### Effective hole mass and volume per atom of crystals of two elements

Each of the 8 crystals of two elements below appears with its effective hole mass and volume per atom. The values come from calculations with SCAN+rVV10 in VASP.

<table>
<tr><th>crystal</th><th>hole mass (mₑ)</th><th>volume per atom (Å³)</th></tr>
<tr><td>CdTe (wurtzite)</td><td>0.2</td><td>34.411</td></tr>
<tr><td>SiO2 (I-42d)</td><td>3.7</td><td>14.641</td></tr>
<tr><td>TeO2 (P4_12_12)</td><td>2.8</td><td>14.438</td></tr>
<tr><td>CaF2 (fluorite)</td><td>2.0</td><td>13.337</td></tr>
<tr><td>ZnO (wurtzite)</td><td>0.5</td><td>11.735</td></tr>
<tr><td>GaN (wurtzite)</td><td>0.4</td><td>11.350</td></tr>
<tr><td>PdO2 (CdI2 type)</td><td>3.1</td><td>11.101</td></tr>
<tr><td>AlN (rock salt)</td><td>0.6</td><td>8.148</td></tr>
</table>

Of all entries, SiO2 shows the largest effective hole mass (3.7 mₑ), while CdTe shows the smallest (0.2 mₑ). Across the table, the effective hole mass and the volume per atom appear unrelated. Averaged over the 4 crystals that contain oxygen, the effective hole mass comes to 2.5 mₑ, compared with 0.8 mₑ for the rest.